Listed below are the Poisson's ratio, longitudinal speed of sound, formation energy and elastic constant C33 of 16 crystals of space group P4/mmm, as calculated with MACE-MPA-0 in MACE.

| crystal | Poisson's ratio | longitudinal speed of sound (km/s) | formation energy (eV/atom) | C33 (GPa) |
|---|---|---|---|---|
| CaZrAl2O6 | 0.222 | 8.78 | −3.034 | 357 |
| Ba2TaAsO6 | 0.265 | 5.35 | −2.615 | 148 |
| Sr3Hf2TaO9 | 0.274 | 6.16 | −3.363 | 337 |
| Co2Ni9Pt | 0.300 | 5.93 | −0.015 | 311 |
| Ba3ZrRu2O9 | 0.302 | 6.15 | −2.361 | 257 |
| NbIr | 0.317 | 5.15 | −0.511 | 424 |
| BaTa2PbO6 | 0.327 | 5.22 | −2.615 | 293 |
| TiAlPt2 | 0.331 | 4.84 | −0.977 | 339 |
| ZrTaPb2O6 | 0.335 | 5.01 | −2.388 | 261 |
| Al4CoNi2Pt | 0.337 | 5.87 | −0.715 | 214 |
| FeAuPd6 | 0.339 | 4.39 | −0.082 | 197 |
| CrMoC2 | 0.340 | 7.95 | 0.175 | 515 |
| Al2CoPt | 0.342 | 5.45 | −0.757 | 226 |
| AlTlNi2 | 0.355 | 4.26 | −0.012 | 167 |
| HfGeN2 | 0.357 | 4.88 | −0.508 | 256 |
| Ta3Co2Cu | 0.368 | 4.26 | −0.035 | 213 |

At the top end of the Poisson's ratio range stands Ta3Co2Cu with 0.368. The bottom end is CaZrAl2O6 with 0.222. Crystals with a higher Poisson's ratio mostly have a higher formation energy as well, though the rule does not hold for every pair. One exception is Al2CoPt: its Poisson's ratio is higher than that of Co2Ni9Pt (0.342 against 0.300), yet its formation energy is lower, at −0.757 eV/atom against −0.015 eV/atom. Likewise, ZrTaPb2O6 has a higher Poisson's ratio than NbIr (0.335 and 0.317, respectively), while its formation energy is lower than that of NbIr (−2.388 eV/atom against −0.511 eV/atom). Of the entries, 6 contain oxygen. Their mean Poisson's ratio is 0.288, while the remaining crystals average 0.339. BaTa2PbO6 and TiAlPt2 have nearly the same Poisson's ratio (0.327 and 0.331) but clearly different formation energy: −2.615 eV/atom against −0.977 eV/atom.